Crystals of space group R3: lattice parameter a, transverse speed of sound and Poisson's ratio

We ran SevenNet-l3i5+D3(BJ) calculations in SevenNet for 6 crystals of space group R3. The table shows the resulting lattice parameter a, transverse speed of sound and Poisson's ratio.

| crystal | a (Å) | transverse speed of sound (km/s) | Poisson's ratio |
|---|---|---|---|
| HfZn2GeO6 | 5.18 | 3.38 | 0.31 |
| LiNbAgSbO6 | 5.38 | 3.44 | 0.29 |
| HfZn2SnO6 | 5.32 | 3.08 | 0.32 |
| HfZn2SiO6 | 5.09 | 3.70 | 0.30 |
| MgCdGe2O6 | 5.09 | 3.45 | 0.31 |
| HfZn2PbO6 | 5.39 | 2.59 | 0.34 |

The transverse speed of sound and the Poisson's ratio mostly run against each other: a higher transverse speed of sound usually means a lower Poisson's ratio. HfZn2SiO6 is an exception. Its transverse speed of sound is higher than that of LiNbAgSbO6 (3.70 km/s against 3.44 km/s), but its Poisson's ratio is higher (0.30 against 0.29). The Poisson's ratio is highest for HfZn2PbO6, with 0.34, and lowest for LiNbAgSbO6, with 0.29. The series HfZn2SiO6 0.30, HfZn2GeO6 0.31, HfZn2SnO6 0.32, HfZn2PbO6 0.34 shows the Poisson's ratio increasing steadily down the group.